This table holds 10 point defects in crystals that contain germanium. For each one it gives the distance to the site's neighbours, maximum gap near the Fermi level and change in volume per atom, as calculated with r2SCAN in VASP.

| crystal | crystal structure | defect | mean distance to neighbours (Å) | max. gap near the Fermi level (eV) | change in volume (%) |
|---|---|---|---|---|---|
| Ba4GeBr4 | P-43m | 25% S | 3.023 | 0.356 | -0.728 |
| CdGeP2 | I-42d | 12.5% In | 2.565 | 1.044 | 0.958 |
| SiGe | Cm | Al-doped, cell of 36 atoms | 2.438 | 0.597 | 0.670 |
| Si13Ge3 | Cm | Al-doped, cell of 32 atoms | 2.433 | 0.503 | 0.776 |
| CdCu2GeSe4 | I-42m | 25% As | 2.426 | 0.220 | -0.680 |
| Si7Ge | P-42m | P-doped, +2.4% biaxial strain in the (001) plane, cell of 32 atoms | 2.377 | 0.239 | -1.288 |
| Si9Ge | R3m | P-doped, cell of 30 atoms | 2.371 | 0.745 | -0.659 |
| GeC | zinc blende | 12.5% P | 2.252 | 0.459 | 7.641 |
| Si2GeN4 | spinel | S-doped, cell of 28 atoms | 2.218 | 1.474 | 5.299 |
| TiGeO4 | Cmmm | 25% N | 1.985 | 1.188 | 4.224 |

The table shows a trend. When the maximum gap near the Fermi level is larger, the change in volume per atom is mostly larger too. Among the departures from this tendency is CdGeP2 with 12.5% In. Its maximum gap near the Fermi level of 1.044 eV exceeds the 0.459 eV of GeC with 12.5% P, whereas its change in volume per atom (0.958 %) is smaller than the 7.641 % found for GeC with 12.5% P. A further case does not fit either. For P-doped Si9Ge the maximum gap near the Fermi level is 0.745 eV, and for Al-doped Si13Ge3 it is 0.503 eV. The maximum gap near the Fermi level of P-doped Si9Ge is therefore larger. Its change in volume per atom, however, is smaller: -0.659 % for P-doped Si9Ge and 0.776 % for Al-doped Si13Ge3.